The table below lists the Young's modulus, Poisson's ratio, lattice parameter a and elastic constant C11 of 9 crystals of space group I-4m2, calculated with PET-OMat-S+D3(BJ) in UPET 0.3.1.

| crystal | Young's modulus (GPa) | Poisson's ratio | a (Å) | C11 (GPa) |
|---|---|---|---|---|
| Al5As2P3 | 111 | 0.27 | 3.9148 | 149.59 |
| Al2InAsP2 | 96 | 0.29 | 4.0042 | 134.02 |
| Al2GaSbP2 | 94 | 0.28 | 4.0065 | 128.09 |
| Zn3TeSe2 | 64 | 0.31 | 4.1142 | 98.80 |
| ZnHg2S3 | 52 | 0.36 | 4.0206 | 92.64 |
| Zn2CdTe2Se | 57 | 0.31 | 4.2913 | 81.55 |
| ZnHg2Se3 | 45 | 0.36 | 4.2175 | 78.80 |
| ZnHg2Te3 | 40 | 0.34 | 4.5083 | 66.47 |
| ZnCd2Te3 | 39 | 0.35 | 4.4912 | 65.74 |

Of the crystals in the table, Al5As2P3 has the highest elastic constant C11 (149.59 GPa) and ZnCd2Te3 the lowest (65.74 GPa). In most cases, a higher Young's modulus is accompanied by a higher elastic constant C11. The tendency does not hold for Zn2CdTe2Se and ZnHg2S3. The Young's modulus is 57 GPa for Zn2CdTe2Se and 52 GPa for ZnHg2S3, but the elastic constant C11 of Zn2CdTe2Se, 81.55 GPa, is lower than the 92.64 GPa of ZnHg2S3. In the sequence ZnHg2S3 92.64 GPa, ZnHg2Se3 78.80 GPa, ZnHg2Te3 66.47 GPa, where only one element changes down a group, each step brings a fall in the elastic constant C11.